The table below lists density of states near the Fermi level and defect formation energy for 7 point defects in crystals that contain silicon, all calculated with PBEsol in VASP.

```
crystal,crystal structure,defect,DOS within 0.4 eV of the Fermi level (states/eV per atom),defect formation energy (eV)
Ti2SiC,Pmm2,"Ti vacancy (12-fold site), +0.8% biaxial strain in the (001) plane, cell of 31 atoms",0.65,2.597
LaRu2Si2,I4/mmm,"Si vacancy, cell of 24 atoms",0.63,4.783
HfTi2NbSi8,Pm,"Si vacancy (site 7 of 8), cell of 23 atoms",0.32,1.325
CoNiSi4,P4/mmm,"Co vacancy, −2% biaxial strain in the (001) plane, cell of 23 atoms",0.23,3.088
TaWMoSi6,Cm,"Ta-on-Si antisite (next to 3 Mo, 5 Si and 2 Ta), cell of 27 atoms",0.23,2.280
Si3C,P-4m2,"C vacancy, +1.2% biaxial strain in the (001) plane, cell of 31 atoms",0.19,0.924
Si2GeC,Pm,"C vacancy (next to 3 Ge and 1 Si), cell of 31 atoms",0.16,-0.139
```

Crystals with a higher density of states near the Fermi level tend to have a higher defect formation energy as well. The Si vacancy in HfTi2NbSi8 runs against this tendency: its density of states near the Fermi level of 0.32 states/eV per atom is higher than that of the Co vacancy in CoNiSi4 (0.23 states/eV per atom), yet its defect formation energy, 1.325 eV, is lower than the 3.088 eV of the Co vacancy in CoNiSi4. All defects here are neutral. Their energies refer to atoms exchanged with the pure elements.